Calculated band gaps of crystals that contain aluminium

Calculations with LDA, run in GPAW 26.7.0, supply the band gaps of the 13 crystals that contain aluminium in the table. We take the geometries from an earlier relaxation with PBEsol. The calculations play no part in the mean atomic mass, which the formula already gives.

| crystal | structure | mean atomic mass (u) | band gap (eV) |
|---|---|---|---|
| Al3SbAsP | Cm | 51.43 | 0.81 |
| AlFe2Mo | I4/mmm | 58.66 | 0.00 |
| AlIn3P4 | P3m1 | 61.92 | 0.94 |
| BaAlCuH6 | F-43m | 25.99 | 0.00 |
| GaAlN2 | Cm | 31.18 | 3.03 |
| Al3GaTe4 | I-42m | 82.63 | 0.00 |
| Y2Sc2AlN5 | Cm | 36.47 | 0.37 |
| Nb2AlC | P6_3/mmc | 56.20 | 0.00 |
| Al2Te3 | R3 | 87.35 | 0.56 |
| TaAlCo | Cmmm | 88.95 | 0.00 |
| AlGa3Sb4 | Pmm2 | 90.40 | 0.19 |
| MnAlFe2 | Heusler | 48.40 | 0.00 |
| Al2Ga3InN6 | P31m | 38.50 | 2.20 |

Of the crystals in the table, 3 contain nitrogen. Their mean band gap is 1.87 eV, against 0.25 eV for the remainder. In this set, the band gap does not follow the mean atomic mass in any recognizable way.